## Density of states near the Fermi level, change in volume per atom and substitution energy for a set of point defects in crystals that contain silicon

Here you find 16 point defects in crystals that contain silicon with their density of states near the Fermi level, change in volume per atom and substitution energy, all calculated with PBEsol using the unnamed code.

\begin{tabular}{lrrrrr}
\hline
crystal & crystal structure & defect & DOS within 0.4 eV of the Fermi level (states/eV per atom) & change in volume (\%) & substitution energy (eV) \\
\hline
WSi2 & I4/mmm & Na-doped, cell of 48 atoms & 0.14 & 0.92 & 4.182 \\
TaW2Si6 & C2/m & Hf-doped, cell of 45 atoms & 0.23 & 0.62 & 0.314 \\
Ni2Si3 & P6\_3/mmc & Al-doped, cell of 30 atoms & 0.28 & 2.37 & 1.941 \\
Pd2SiGe & Pmc2\_1 & C-doped, cell of 32 atoms & 0.29 & -1.22 & 4.318 \\
Pt2Si3 & P6\_3/mmc & Ni-doped, cell of 40 atoms & 0.29 & -1.19 & 0.332 \\
Pt2SiGe & Pm & Sb-doped, cell of 32 atoms & 0.30 & 1.76 & 1.007 \\
LaIrSi3 & I4mm & Pd-doped, cell of 25 atoms & 0.33 & 0.19 & 0.592 \\
Ti2Si3Ge & P2 & Bi-doped, cell of 36 atoms & 0.35 & 2.30 & 1.947 \\
BaPdSiGe2 & I4mm & In-doped, cell of 25 atoms & 0.35 & 1.68 & 0.406 \\
TiFe4Si3 & P4/mmm & N-doped, cell of 32 atoms & 0.38 & 0.71 & 3.265 \\
WMoSi2C4 & P3m1 & Al-doped, cell of 32 atoms & 0.39 & 0.85 & 0.831 \\
Ti2NbSi2 & P4/mbm & Sc-doped, cell of 30 atoms & 0.54 & 1.14 & 0.439 \\
FeSi & CsCl type & Sb-doped, cell of 32 atoms & 0.66 & 3.20 & 3.745 \\
HfCoNiSi2 & I-4m2 & Ga-doped, cell of 25 atoms & 0.66 & 0.67 & 1.102 \\
Fe2Si & I4/mmm & Ge-doped, cell of 27 atoms & 0.87 & 0.96 & 1.212 \\
Nb3Si & Pm-3n & Ge-doped, cell of 32 atoms & 1.07 & 0.36 & 0.325 \\
\hline
\end{tabular}

Among these crystals, knowing the density of states near the Fermi level tells me little about the change in volume per atom.